Films that contain arsenic: computed electron affinity, ionisation energy and minimum direct gap

The following electron affinity, ionisation energy and minimum direct gap of 6 films that contain arsenic were calculated with PySCF at the WC level. Structures used here come from an earlier relaxation with r2SCAN.

```
crystal          crystal structure   film  electron affinity (eV)  ionisation energy (eV)  minimum direct gap (eV)
AlTlAsP(11-20)                P3m1  6.2 Å                     4.7                    5.17                     0.87
In3Sb2As(100)                I-4m2  6.8 Å                     4.4                    4.55                     0.51
CdSnAs2(110)                 I-42d  8.7 Å                     4.2                    4.84                     0.81
Al2SbAs(11-20)                 R3m  4.2 Å                     3.7                    5.37                     1.85
Al2InAs3(11-20)               P3m1  4.1 Å                     3.6                    5.41                     1.97
InAs(110)              zinc blende  4.3 Å                     3.5                    5.00                     1.64
```

As a rule, though not strictly, minimum direct gaps and ionisation energies rise together in this table. InAs(110) and AlTlAsP(11-20) go against this tendency: InAs(110) has the larger minimum direct gap (1.64 eV against 0.87 eV), yet its ionisation energy is lower (5.00 eV against 5.17 eV). Averaged over the 3 crystals that contain aluminium, the minimum direct gap is 1.56 eV, compared with 0.99 eV for the rest.